The table below gives the basal-plane product of resistivity and mean free path and Poisson's ratio of 7 crystals of space group P4/mmm, calculated with PBEsol in VASP.

```
crystal   basal-plane product of resistivity and mean free path (×10⁻¹⁶ Ω m²)  Poisson's ratio
NbCu2Pt                                                                 5.690             0.44
TlCd                                                                    7.939             0.44
Ti3Ni2Mo                                                                6.979             0.37
Al2NiPt                                                                 8.144             0.36
TiTaRu2                                                                10.505             0.36
NbAl2Ir                                                                 9.085             0.33
MgTaPt2                                                                12.175             0.27
```

There is a general tendency for the basal-plane product of resistivity and mean free path to be smaller where the Poisson's ratio is higher. An exception can be seen in TlCd, whose Poisson's ratio (0.44) is higher than that of Ti3Ni2Mo (0.37), while its basal-plane product of resistivity and mean free path (7.939 ×10⁻¹⁶ Ω m²) is larger than that of Ti3Ni2Mo (6.979 ×10⁻¹⁶ Ω m²).